## Young's modulus, lattice parameter a, transverse speed of sound and Poisson's ratio: results for crystals of space group Aem2

The table below lists Young's modulus, lattice parameter a, transverse speed of sound and Poisson's ratio for 6 crystals of space group Aem2, calculated with PBEsol in the unnamed plane-wave code.

| crystal | Young's modulus (GPa) | a (Å) | transverse speed of sound (km/s) | Poisson's ratio |
|---|---|---|---|---|
| VMoSi2Ge2 | 341.7 | 9.0730 | 4.53 | 0.19 |
| Hf3TaSiGe | 270.7 | 8.9822 | 2.95 | 0.22 |
| Hf3TaSiC | 298.8 | 8.5334 | 3.02 | 0.23 |
| Li2HgSiSe4 | 35.1 | 8.3219 | 1.65 | 0.33 |
| CdCu2SiTe4 | 47.1 | 8.4926 | 1.72 | 0.35 |
| CdCu2SnTe4 | 40.6 | 8.8350 | 1.56 | 0.36 |

VMoSi2Ge2 has the largest lattice parameter a, 9.0730 Å, and Li2HgSiSe4 the smallest, 8.3219 Å. Young's modulus and lattice parameter a tend to rise together: where Young's modulus is higher, lattice parameter a is usually larger. Compare Hf3TaSiC and Hf3TaSiGe: Hf3TaSiC has the higher Young's modulus (298.8 GPa, 270.7 GPa), yet its lattice parameter a of 8.5334 Å is smaller than that of Hf3TaSiGe, 8.9822 Å.